# Status of the minimum optical phonon frequency and maximum zone-centre phonon frequency without LO shift calculations for crystals that contain tin

In this round I calculated minimum optical phonon frequency and maximum zone-centre phonon frequency without LO shift for 15 crystals that contain tin using UPET with PET-OMat-S, and I list the values here. Unlike the other columns, the mean atomic mass needs no calculation beyond the formula.

| crystal | mean atomic mass (u) | min. optical phonon at Γ (cm⁻¹) | max. phonon at Γ, no LO shift (cm⁻¹) |
|---|---|---|---|
| MnCuAgSnSe4 (I-4) | 83 | 40.80 | 210.85 |
| ZrSnO4 (Cmmm) | 46 | 53.62 | 719.81 |
| GeSnTe2 (P4/mmm) | 112 | -102.60 | 87.68 |
| SnC (P3m1) | 65 | 67.39 | 811.33 |
| SiSn (Fmmm) | 73 | 75.06 | 404.07 |
| CuAuSn2 (P-6m2) | 124 | 42.98 | 220.47 |
| Cu5Au4Sn3 (P3m1) | 122 | -30.57 | 149.67 |
| Fe5SnN6 (C2/m) | 40 | 88.21 | 529.45 |
| RhSn (NiAs type) | 111 | 135.88 | 189.49 |
| Sn3P2S3 (P-62m) | 64 | -101.40 | 264.13 |
| Al3Sn (I4/mmm) | 50 | 78.77 | 222.33 |
| LiAlSn2P4 (I-4) | 49 | 86.84 | 443.14 |
| Zn3Ag3Sn2 (Pmm2) | 95 | 25.20 | 160.63 |
| ZnGa2SnN4 (I-42m) | 47 | 157.54 | 626.30 |
| Zn3SnTe4 (P4/mmm) | 103 | -62.95 | 122.69 |

Of the crystals in the table, SnC has the highest maximum zone-centre phonon frequency without LO shift (811.33 cm⁻¹) and GeSnTe2 the lowest maximum zone-centre phonon frequency without LO shift (87.68 cm⁻¹). Broadly, a crystal with a higher mean atomic mass has a lower maximum zone-centre phonon frequency without LO shift in these results.

The trend does not hold for CuAuSn2 and Zn3SnTe4. Although the mean atomic mass of CuAuSn2 is higher (124 u compared with 103 u), its maximum zone-centre phonon frequency without LO shift of 220.47 cm⁻¹ is higher than the 122.69 cm⁻¹ of Zn3SnTe4. Another exception comes from SnC and Fe5SnN6. Although SnC has the higher mean atomic mass of the two (65 u versus 40 u), its maximum zone-centre phonon frequency without LO shift (811.33 cm⁻¹) is higher than that of Fe5SnN6 (529.45 cm⁻¹). SnC and Sn3P2S3 have nearly the same mean atomic mass (65 u and 64 u), yet their maximum zone-centre phonon frequency without LO shift differs clearly, at 811.33 cm⁻¹ against 264.13 cm⁻¹. Negative numbers in this phonon table stand for imaginary frequencies. Each one tells me that the structure, as given, is not stable.